## Films with (010) faces: calculated work function and density of states near the Fermi level

In the table that follows, each of 10 films with (010) faces is listed with its work function and density of states near the Fermi level, as calculated in GPAW 26.7.0 with r2SCAN. We start from structures that had already been relaxed with PBEsol.

| crystal | crystal structure | film | work function (eV) | DOS within 0.2 eV of the Fermi level (states/eV per atom) |
|---|---|---|---|---|
| TaNb(010) | Cmmm | 18.6 Å | 4.70 | 1.2 |
| CsRb(010) | – | 13 Å, Cs at the surface | 2.16 | 1.0 |
| YNi(010) | Pnma | 8.1 Å | 3.44 | 0.7 |
| HfTiSi2(010) | Pmc2_1 | 10.2 Å | 3.97 | 0.6 |
| TaIrSi(010) | Pnma | 7.6 Å | 4.92 | 0.6 |
| TaAl2Pt(010) | Pmc2_1 | 17.0 Å | 4.09 | 0.6 |
| PdBi2(010) | C2/m | 6.4 Å | 4.20 | 0.5 |
| TiGe2(010) | – | 11 Å, Ge at the surface | 4.67 | 0.5 |
| WSiGe(010) | Pmmn | 16.0 Å | 4.58 | 0.4 |
| HfTa2V2C5(010) | Immm | 4.4 Å | 3.25 | 0.3 |

- If we compare the work function with the density of states near the Fermi level, no clear pattern emerges from these crystals.
- The density of states near the Fermi level is highest for TaNb(010), at 1.2 states/eV per atom, and lowest for HfTa2V2C5(010), at 0.3 states/eV per atom.
- The crystals TaNb(010) and TiGe2(010) have nearly the same work function, 4.70 eV and 4.67 eV, yet their density of states near the Fermi level differs clearly: 1.2 states/eV per atom against 0.5 states/eV per atom.